The following table gives 12 crystals of four elements together with their density and volume per atom, as obtained from PET-OMat-S+D3(BJ) calculations run in UPET 0.3.1. The column with the mean atomic mass follows from the formula alone, not from the calculations.

| crystal | density (g/cm³) | mean atomic mass (u) | volume per atom (Å³) |
|---|---|---|---|
| La2LuAl3O9 (Cmmm) | 7.2 | 45.18 | 10.47 |
| ZnHgTeS (Pmm2) | 6.6 | 106.41 | 26.83 |
| Y2GaInO6 (P-6m2) | 5.7 | 45.83 | 13.41 |
| K5AuI2O2 (Pbam) | 4.1 | 67.83 | 27.59 |
| YGa2InN4 (Pmm2) | 7.1 | 49.90 | 11.62 |
| BiSb3Te4Se2 (R3m) | 6.8 | 124.26 | 30.46 |
| Al6GaAs6P (Imm2) | 3.8 | 50.87 | 22.41 |
| Zn10TeSe3S6 (P1) | 4.8 | 60.53 | 21.15 |
| Cs2ZnSnBr6 (I4/m) | 4.5 | 92.93 | 34.20 |
| Ga4In2Se3S3 (Cm) | 4.7 | 70.14 | 24.55 |
| CaBiS2F (P4/nmm) | 5.2 | 66.44 | 21.18 |
| BaTi2PbO6 (R3m) | 6.9 | 53.63 | 12.85 |

The volume per atom is largest for Cs2ZnSnBr6 (34.20 Å³) and smallest for La2LuAl3O9 (10.47 Å³). The mean atomic mass follows the volume per atom fairly well here. In most pairs of crystals, the one with the larger volume per atom also has the higher mean atomic mass.

Not every pair follows this pattern. Compare Al6GaAs6P and Zn10TeSe3S6: Al6GaAs6P has the larger volume per atom, 22.41 Å³ to 21.15 Å³, and still its mean atomic mass, 50.87 u, is lower than the 60.53 u of Zn10TeSe3S6. Taking the mean volume per atom of the 3 crystals that contain zinc gives 27.39 Å³, and the same mean for all the others gives 19.39 Å³.

Calculations of this kind do not tell us whether all of these crystals can actually be made, and some of them exist only on paper.